### Computed volume per atom and formation energy across crystals of space group F-43m

We report the volume per atom and formation energy of 12 crystals of space group F-43m, calculated at the r2SCAN+rVV10 level with VASP 6.6.1.

| crystal | volume per atom (Å³) | formation energy (eV/atom) |
|---|---|---|
| HfAlIrRu | 15.1 | -1.071 |
| LiYRhSb | 18.0 | -0.929 |
| HfInIrRu | 16.5 | -0.732 |
| ZrZnNi4 | 12.5 | -0.409 |
| ZrInNi4 | 13.4 | -0.398 |
| ZrNi4Sn | 13.4 | -0.384 |
| ZrNi4Cu | 12.2 | -0.348 |
| TiCu4Pt | 12.6 | -0.305 |
| Na2LiPb | 24.8 | -0.220 |
| Na2CdPb | 24.7 | -0.218 |
| TiCu4Ir | 12.4 | -0.195 |
| Na2InPb | 26.7 | -0.177 |

The tabulated values show no consistent link between volume per atom and formation energy.